Crystals of space group C2/m: volumes per atom

We calculated the volumes per atom of 10 crystals of space group C2/m. The method was PBEsol. The calculations ran in the unnamed plane-wave code. The mean atomic mass was not calculated. It is taken from the formula.

\begin{tabular}{lrr}
\hline
crystal & mean atomic mass (u) & volume per atom (Å³) \\
\hline
Te & 127.6 & 31.3 \\
InSe & 96.9 & 28.0 \\
MgSi & 26.2 & 17.4 \\
Au & 197.0 & 17.1 \\
Al3Cu2 & 41.6 & 14.5 \\
AlCu & 45.3 & 13.6 \\
In2Si2O7 & 36.2 & 12.0 \\
Sc2Si2O7 & 23.5 & 11.4 \\
VO2 & 27.6 & 11.0 \\
SiC & 20.0 & 9.8 \\
\hline
\end{tabular}

As a rule, a larger volume per atom goes with a higher mean atomic mass in this table. Compare MgSi with AlCu. MgSi has a volume per atom of 17.4 Å³, AlCu one of 13.6 Å³. Still, MgSi has a lower mean atomic mass, with 26.2 u against 45.3 u. MgSi (17.4 Å³) and Au (17.1 Å³) are close in volume per atom. In mean atomic mass they are far apart, at 26.2 u and 197.0 u. 3 crystals in the table contain oxygen. Their mean volume per atom is 11.5 Å³. The mean for the others is 18.8 Å³. No crystal in the table has a volume per atom above that of Te, which is 31.3 Å³. No crystal has one below that of SiC, which is 9.8 Å³.